I ran PBEsol calculations in VASP for 20 indium-doped crystals and collected their distance to the site's neighbours, change in volume per atom and substitution energy in the table below.

```
crystal	crystal structure	defect	mean distance to neighbours (Å)	change in volume (%)	substitution energy (eV)
Y3TlC	Pm-3m	In-doped, cell of 40 atoms	3.44	0.05	-0.145
Nb3Al5	Pmmm	In-doped, cell of 32 atoms	2.92	1.07	0.819
SnPb3S4	P4/mmm	In-doped, cell of 32 atoms	2.90	-0.40	0.268
ZnCu2GeTe4	I-42m	In-doped, cell of 32 atoms	2.77	0.86	-0.581
V3Ge	Pm-3n	In-doped, cell of 32 atoms	2.73	1.68	2.101
ZrAl2	P6_3/mmc	In-doped, cell of 36 atoms	2.71	0.92	0.722
MgSnAs2	R3m	In-doped, cell of 28 atoms	2.63	0.95	0.315
Cr3Si	Pm-3n	In-doped, cell of 32 atoms	2.60	2.34	3.486
Al3Ga3As4P2	P3m1	In-doped, cell of 36 atoms	2.57	1.25	0.453
Cu2HgGeS4	I-42m	In-doped, +1.5% biaxial strain in the (001) plane, cell of 32 atoms	2.54	0.38	-0.142
La2CuAgSi2	P-6m2	In-doped, cell of 24 atoms	2.53	1.22	-0.171
CoSi2	fluorite	In-doped, cell of 24 atoms	2.44	3.38	2.172
Sc5AlN6	C2/m	In-doped, cell of 24 atoms	2.28	1.10	4.813
CdO	rock salt	In-doped, cell of 32 atoms	2.23	0.46	-1.220
ZrHfO4	Cmmm	In-doped, cell of 24 atoms	2.16	1.07	7.616
ScAlGa2O6	R3	In-doped, cell of 40 atoms	2.14	2.18	1.226
MgO	wurtzite	In-doped, cell of 36 atoms	2.14	2.80	3.924
TiO2	P4_2/mnm	In-doped, cell of 24 atoms	2.13	3.60	6.491
AlBN2	P-4m2	In-doped, cell of 32 atoms	2.03	2.85	4.536
SiGe3O8	C2	In-doped, cell of 24 atoms	2.03	4.95	3.526
```

Crystals with a larger change in volume per atom tend to have a higher substitution energy as well, though not in every case. Not every crystal fits. Compared with In-doped ZrHfO4, In-doped CoSi2 has a larger change in volume per atom (3.38 % versus 1.07 %) but a lower substitution energy (2.172 eV versus 7.616 eV). Mean substitution energy: −0.298 eV for the 3 crystals that contain copper, 2.418 eV for the others. Of all entries, In-doped ZrHfO4 shows the highest substitution energy (7.616 eV), while In-doped CdO shows the lowest substitution energy (−1.220 eV).